Comparing maximum shift of a host atom, outward shift of the neighbours and defect formation energy across tellurium vacancies in crystals that contain tellurium

We calculated maximum shift of a host atom, outward shift of the neighbours and defect formation energy for 8 tellurium vacancies in crystals that contain tellurium. The method was MACE-MPA-0+D3(BJ) and the program was MACE 0.3.16. The results are collected in the table below.

| crystal | crystal structure | defect | max. shift of a host atom (Å) | mean outward shift of neighbours (Å) | defect formation energy (eV) |
|---|---|---|---|---|---|
| Cd2Hg2TeSe3 | Pm | Te vacancy, cell of 31 atoms | 1.04 | -0.290 | 1.2 |
| Zn3HgTe2Se2 | Pmm2 | Te vacancy (next to 2 Hg and 2 Zn), cell of 31 atoms | 1.01 | -0.340 | 1.4 |
| GaInTeSe | R3m | Te vacancy, +1% biaxial strain in the (0001) plane, cell of 27 atoms | 0.54 | -0.463 | 1.4 |
| Bi2Sb2Te3Se3 | – | Te vacancy (next to 3 Bi), sheet, cell of 19 atoms | 0.19 | -0.085 | 0.9 |
| Bi3SbTe6 | R3m | Te vacancy (site 4 of 6), cell of 29 atoms | 0.18 | -0.178 | 1.6 |
| Mo2TeSe2S | P2_1/m | Te vacancy, cell of 23 atoms | 0.11 | 0.005 | 2.2 |
| WMoTe2S2 | P3m1 | Te vacancy (next to 3 Mo), cell of 23 atoms | 0.11 | -0.025 | 1.9 |
| WMo3Te2Se6 | P3m1 | Te vacancy (site 2 of 2), cell of 35 atoms | 0.05 | 0.049 | 2.0 |

For the defect formation energy, the two ends of the range are the Te vacancy in Mo2TeSe2S and the Te vacancy in Bi2Sb2Te3Se3. The Te vacancy in Mo2TeSe2S sits at the top with 2.2 eV, and the Te vacancy in Bi2Sb2Te3Se3 sits at the bottom with 0.9 eV. Most crystals with a larger maximum shift of a host atom have a lower defect formation energy. This is a tendency, not a strict rule. The tendency does not hold everywhere. Take the Te vacancy in Zn3HgTe2Se2 and the Te vacancy in Bi2Sb2Te3Se3. The maximum shift of a host atom of the Te vacancy in Zn3HgTe2Se2 is 1.01 Å and that of the Te vacancy in Bi2Sb2Te3Se3 is 0.19 Å, so the Te vacancy in Zn3HgTe2Se2 has the larger maximum shift of a host atom. Even so, the defect formation energy of the Te vacancy in Zn3HgTe2Se2 is higher than that of the Te vacancy in Bi2Sb2Te3Se3, 1.4 eV compared with 0.9 eV. Averaged over the 3 crystals that contain molybdenum, the defect formation energy is 2.0 eV. Averaged over all other crystals, it is 1.3 eV.

Two points apply to the defects. They are neutral, and their energies are for exchange of atoms with the pure elements.